# Computed values of density and mean nearest-neighbour distance for crystals that contain oxygen

The table below lists the density and mean nearest-neighbour distance of 16 crystals that contain oxygen, as I calculated them with PBE+D2 in Quantum ESPRESSO.

| crystal | density (g/cm³) | mean nearest-neighbour distance (Å) |
|---|---|---|
| TiO2 (Fd-3m) | 1.805 | 1.8137 |
| SiO2 (Fd-3m) | 1.924 | 1.6148 |
| TiO2 (P3_221) | 2.229 | 1.8145 |
| SiO2 (P3_221) | 2.668 | 1.6232 |
| GeO2 (Fd-3m) | 2.719 | 1.7312 |
| SnO2 (Fd-3m) | 2.852 | 1.9242 |
| MgO (rock salt) | 3.610 | 2.1007 |
| As2O3 (Fdd2) | 3.842 | 1.8212 |
| MgTi2O4 (spinel) | 4.035 | 1.9773 |
| AlCuO2 (P6_3/mmc) | 5.035 | 1.8840 |
| YCuO2 (P6_3/mmc) | 5.055 | 1.9303 |
| SrTiO3 (cubic perovskite) | 5.065 | 2.1215 |
| InBrO (Pmmn) | 5.488 | 2.3140 |
| Sr2VInO6 (Fm-3m) | 5.707 | 2.0894 |
| Sr2InPO6 (Fm-3m) | 5.940 | 1.9832 |
| InCuO2 (P6_3/mmc) | 6.286 | 1.9233 |

As a rule, the density and the mean nearest-neighbour distance rise together in this table, though not in every case. The tendency does not hold for InCuO2 and MgO. The density of InCuO2 is higher (6.286 g/cm³ against 3.610 g/cm³), but its mean nearest-neighbour distance (1.9233 Å) is smaller than that of MgO (2.1007 Å). I split the table into the 4 crystals that contain indium and the others. The mean density is 5.855 g/cm³ for the first group and 3.403 g/cm³ for the second.